**Point defects in crystals that contain chlorine: calculated defect formation energy, maximum atomic spin moment and gap between filled and empty levels**

We report the defect formation energy, maximum atomic spin moment and gap between filled and empty levels of 10 point defects in crystals that contain chlorine, calculated at the PBEsol level with VASP.

| crystal | crystal structure | defect | defect formation energy (eV) | max. spin moment of an atom (μB) | gap between filled and empty levels (eV) |
|---|---|---|---|---|---|
| Cs2NaAlCl6 | Fm-3m | H interstitial, cell of 31 atoms | 2.35 | 0.206 | 0.7 |
| Cs2TeCl6 | Fm-3m | Cl vacancy, cell of 35 atoms | 1.99 | 0.340 | 0.5 |
| NaCl | rock salt | Cl vacancy, cell of 53 atoms | 4.44 | 0.012 | 0.4 |
| Cs2BrCl | P4/mmm | Br vacancy, cell of 31 atoms | 4.18 | 0.011 | 0.3 |
| KCl | rock salt | Cl vacancy, cell of 31 atoms | 0.47 | 0.010 | 0.3 |
| Sr2NCl | R-3m | Sr vacancy, +1% biaxial strain in the (0001) plane, cell of 27 atoms | 4.43 | 0.356 | 0.2 |
| CdHClO | P6_3mc | H vacancy, cell of 31 atoms | 3.20 | 0.651 | 0.2 |
| WPCl | – | P-on-Cl antisite, sheet, cell of 36 atoms | 1.49 | 0.103 | 0.0 |
| Rb2PtCl6 | Fm-3m | Rb vacancy, cell of 35 atoms | 5.27 | 0.099 | 0.0 |
| K2PdCl4 | P4/mmm | Pd vacancy, cell of 27 atoms | 3.58 | 0.223 | 0.0 |

Within this set, the gap between filled and empty levels shows no evident dependence on the defect formation energy. The defects are neutral throughout, and the reported energies assume exchange of atoms with the pure elements.